Crystals that contain mercury, calculated density, mean nearest-neighbour distance and density of states near the Fermi level

Listed below are 12 crystals that contain mercury with their density, mean nearest-neighbour distance and density of states near the Fermi level, as computed with r2SCAN in GPAW. The mean atomic mass is not a result of the calculations. It follows from the chemical formula.

```
crystal,density (g/cm³),mean atomic mass (u),mean nearest-neighbour distance (Å),DOS within 0.2 eV of the Fermi level (states/eV per atom)
Na3Hg (Fm-3m),4.02,67,3.31,0.42
KHgBr3 (cubic perovskite),4.62,96,3.01,0.14
Li3Hg (Fm-3m),5.26,55,2.83,0.40
LiMg2Hg (Heusler),5.54,64,2.92,0.24
Cu2HgPbS4 (I-42m),6.17,83,2.38,0.22
NaHgSb (P4/nmm),6.86,115,3.06,0.20
MgHg2Se2S (P3m1),7.75,103,2.76,0.32
Ti3Hg (Pm-3n),8.24,86,2.67,0.77
Ga2Hg (antifluorite),8.58,113,2.78,0.34
CaHg2 (P6/mmm),9.56,147,3.03,0.45
HgSe (rock salt),9.76,140,2.88,0.49
Hg2C (antifluorite),12.55,138,2.61,0.29
```

Where the density is higher, the mean atomic mass is mostly higher too. Li3Hg and Na3Hg are one exception. Li3Hg has the higher density of the two, 5.26 g/cm³ compared with 4.02 g/cm³, while its mean atomic mass, 55 u, is lower than that of Na3Hg, 67 u.

The lower density of Na3Hg relative to Li3Hg, despite its heavier atoms, follows from its volume per atom: 27.9 Å³ for Na3Hg compared with 17.5 Å³ for Li3Hg. The density ranges from 4.02 g/cm³ for Na3Hg to 12.55 g/cm³ for Hg2C.